A table of lattice parameter a, minimum optical phonon frequency and maximum zone-centre phonon frequency without LO shift for crystals of space group R3m that contain phosphorus

Using MACE 0.3.16 at the MACE-MPA-0+D3(BJ) level, the lattice parameter a, minimum optical phonon frequency and maximum zone-centre phonon frequency without LO shift were worked out for 10 crystals of space group R3m that contain phosphorus, as the table shows.

```
crystal     a (Å)  min. optical phonon at Γ (cm⁻¹)  max. phonon at Γ, no LO shift (cm⁻¹)
SiPbAsP     3.813                               12                                   490
Al5SbAs2P2  3.980                               48                                   457
Al5As3P2    3.937                               56                                   436
AlInSbP     4.246                               49                                   428
Ga4InP5     3.918                               47                                   376
Ga5SbAs2P2  3.995                               39                                   368
Al2Ga3As4P  3.982                               46                                   359
GaInP2      4.022                               66                                   354
In5Sb2AsP2  4.384                               23                                   321
In5SbAs2P2  4.321                               25                                   318
```

Among these crystals, In5Sb2AsP2 had the largest lattice parameter a, at 4.384 Å, and SiPbAsP the smallest, at 3.813 Å. Crystals with a higher maximum zone-centre phonon frequency without LO shift mostly had a smaller lattice parameter a.

One exception was AlInSbP compared with Al2Ga3As4P. Its maximum zone-centre phonon frequency without LO shift was higher, at 428 cm⁻¹ versus 359 cm⁻¹, but its lattice parameter a, at 4.246 Å, was larger than the 3.982 Å of Al2Ga3As4P. A similar departure appeared when Al5SbAs2P2 was set beside Ga4InP5. Although the maximum zone-centre phonon frequency without LO shift of Al5SbAs2P2 was higher, at 457 cm⁻¹ to 376 cm⁻¹, its lattice parameter a was larger, at 3.980 Å against 3.918 Å. Along the series Al5SbAs2P2 3.980 Å, Ga5SbAs2P2 3.995 Å, In5SbAs2P2 4.321 Å, in which one element moved down a group of the periodic table, the lattice parameter a rose at every step. For the 5 crystals that contain antimony, the average lattice parameter a was 4.185 Å. The remaining crystals averaged 3.934 Å.